## Computed minimum optical phonon frequency, lattice parameter a and maximum zone-centre phonon frequency without LO shift for crystals of space group I-4m2 that contain ruthenium

Listed below are the minimum optical phonon frequency, lattice parameter a and maximum zone-centre phonon frequency without LO shift of 6 crystals of space group I-4m2 that contain ruthenium, as calculated with MACE-MPA-0 in MACE. The mean atomic mass is not a result of the calculations. It follows directly from the chemical formula.

| crystal | min. optical phonon at Γ (cm⁻¹) | a (Å) | mean atomic mass (u) | max. phonon at Γ, no LO shift (cm⁻¹) |
|---|---|---|---|---|
| RuWN | -333.7 | 4.10 | 99.64 | 472 |
| NbRuO4 | -67.1 | 4.03 | 43.00 | 486 |
| BaCuRuAs2 | 66.7 | 4.08 | 90.36 | 189 |
| ErNiRuSi2 | 107.5 | 3.98 | 76.64 | 386 |
| ZrNiRuSi2 | 122.5 | 3.83 | 61.43 | 450 |
| Cu2AgRu | 132.2 | 3.78 | 84.01 | 214 |

At the top end of the lattice parameter a range stands RuWN with 4.10 Å. The bottom end is Cu2AgRu with 3.78 Å. As a tendency, lattice parameter a drops as minimum optical phonon frequency grows. Entries with a higher minimum optical phonon frequency generally show a smaller lattice parameter a. Not every pair follows this. BaCuRuAs2 has a higher minimum optical phonon frequency than NbRuO4, 66.7 cm⁻¹ against -67.1 cm⁻¹, yet its lattice parameter a is larger: 4.08 Å against 4.03 Å. A negative value in the phonon frequency column marks an imaginary frequency, and a structure with one is not stable in this form.